**Effective electron mass and minimum direct gap across crystals that contain oxygen**

The numbers below are calculated, not measured. They give effective electron mass and minimum direct gap for 6 crystals that contain oxygen, from PBE+U runs in VASP 6.6.1. Before these runs, the structures were relaxed with a different method, r2SCAN. The mean atomic mass isn't a calculated result. It follows from the formula.

| crystal | structure | electron mass (mₑ) | mean atomic mass (u) | minimum direct gap (eV) |
|---|---|---|---|---|
| MgTiO3 | R3c | 1.86 | 24 | 4.1 |
| Sr2HfTiO6 | P4/mmm | 0.65 | 50 | 2.8 |
| Zr3SnPb2O9 | P-3m1 | 0.31 | 63 | 2.2 |
| Mg3Zn2O5 | C2/m | 0.29 | 28 | 3.6 |
| Hf3SnPb2O9 | P-3m1 | 0.28 | 81 | 2.2 |
| BaSn2PbO6 | P4/mmm | 0.23 | 68 | 1.9 |

For effective electron mass, MgTiO3 is at the top with 1.86 mₑ. BaSn2PbO6 is at the bottom with 0.23 mₑ. If you sort by effective electron mass, the minimum direct gap mostly rises along with it. A larger effective electron mass tends to mean a larger minimum direct gap. It doesn't hold for every pair. Sr2HfTiO6 has an effective electron mass of 0.65 mₑ and Mg3Zn2O5 one of 0.29 mₑ. Still, the minimum direct gap of Sr2HfTiO6 (2.8 eV) is smaller than that of Mg3Zn2O5 (3.6 eV). Group the crystals by whether they contain lead. The 3 that do have a mean effective electron mass of 0.27 mₑ. The others come to 0.93 mₑ.

The calculations say nothing about whether each crystal can be made. Some of them exist only on paper.